Below are 20 films with (010) faces. The mean nearest-neighbour distance and surface energy in the table come from PBE calculations run in CP2K 2026.2.

| crystal | crystal structure | film | mean nearest-neighbour distance (Å) | surface energy (J/m²) |
|---|---|---|---|---|
| NiAs2(010) | Pnnm | 5.8 Å | 2.357 | 0.99 |
| TiO2(010) | Pnma | 5.6 Å | 1.822 | 0.21 |
| NiGe(010) | Pnma | 3.5 Å | 2.390 | 1.16 |
| SnS(010) | Pnma | 4.0 Å | 2.581 | 0.25 |
| PbCO3(010) | Pnma | 5.2 Å | 1.522 | 0.35 |
| Ge2TeS(010) | Cm | 16.1 Å | 2.530 | 0.26 |
| Ni2SiGe(010) | Pmn2_1 | 16.0 Å | 2.333 | 1.67 |
| ZrHfO4(010) | Cmmm | 10.4 Å | 2.034 | 1.06 |
| NiPd2IrGe2(010) | P2_1/m | 5.7 Å | 2.452 | 1.49 |
| Hg(010) | bcc | 11.3 Å | 3.360 | 0.11 |
| HfTiSi2(010) | P2_1/m | 5.5 Å | 2.499 | 1.88 |
| Al3Ni2Cu(010) | Cmmm | 6.1 Å | 2.491 | 1.51 |
| AlAgSeS(010) | Cc | 4.1 Å | 2.344 | 0.29 |
| W6C5(010) | C2/m | 9.1 Å | 2.110 | 2.77 |
| TiSi2(010) | Immm | 8.5 Å | 2.606 | 1.80 |
| Ti2NbN3(010) | Immm | 6.5 Å | 2.076 | 1.29 |
| HfWO4(010) | Cmmm | 14.0 Å | 2.000 | 0.84 |
| NiPdSi2(010) | P2_1/m | 5.1 Å | 2.291 | 1.46 |
| VCoSi(010) | Pnma | 8.8 Å | 2.297 | 3.05 |
| CoNiSi2(010) | Pmc2_1 | 11.5 Å | 2.259 | 2.99 |

There is no clear trend between the mean nearest-neighbour distance and the surface energy here. Of all entries, VCoSi(010) has the highest surface energy (3.05 J/m²), while the surface energy of Hg(010) is lowest (0.11 J/m²).